# Computed ionisation energy, band gap and electron affinity for films that contain germanium

I computed the ionisation energy, band gap and electron affinity for 9 films that contain germanium with optB88-vdW, using SIESTA, and collect the results in the following table. All structures were first relaxed with PBEsol, and I used them as they were.

```
crystal           crystal structure    film  ionisation energy (eV)  band gap (eV)  electron affinity (eV)
Sc2GeTe2Se2(100)               Imm2   8.4 Å                    4.52           0.49                   4.035
GeTe(11-20)                     R3m   8.3 Å                    4.65           0.64                   4.012
Si2GeC(11-20)                  P3m1   3.5 Å                    4.68           0.25                   4.438
Si2Ge2SnC(100)                 Imm2   3.6 Å                    4.86           0.91                   3.949
Si2GeN4(010)                 P2_1/m   4.4 Å                    6.03           0.61                   5.424
ZrGeO4(001)                  I4_1/a   5.3 Å                    7.50           3.63                   3.868
SiGeO4(010)                    Cmmm  12.3 Å                    8.00           2.20                   5.793
GeSnO4(100)                 P-42_1m   9.2 Å                    8.12           1.52                   6.603
HfGeO4(100)                    Cmmm   6.5 Å                    8.15           1.64                   6.512
```

- Among these crystals, the band gap of ZrGeO4(001) is largest, at 3.63 eV, while that of Si2GeC(11-20) is smallest, at 0.25 eV.
- Crystals with a larger band gap mostly have a higher ionisation energy as well.
- The tendency does not hold for ZrGeO4(001) and GeSnO4(100): although the band gap of ZrGeO4(001) (3.63 eV) is larger than that of GeSnO4(100) (1.52 eV), the ionisation energy of ZrGeO4(001) (7.50 eV) is lower than that of GeSnO4(100) (8.12 eV).
- The 4 crystals that contain oxygen have a mean band gap of 2.25 eV. For the others the mean is 0.58 eV.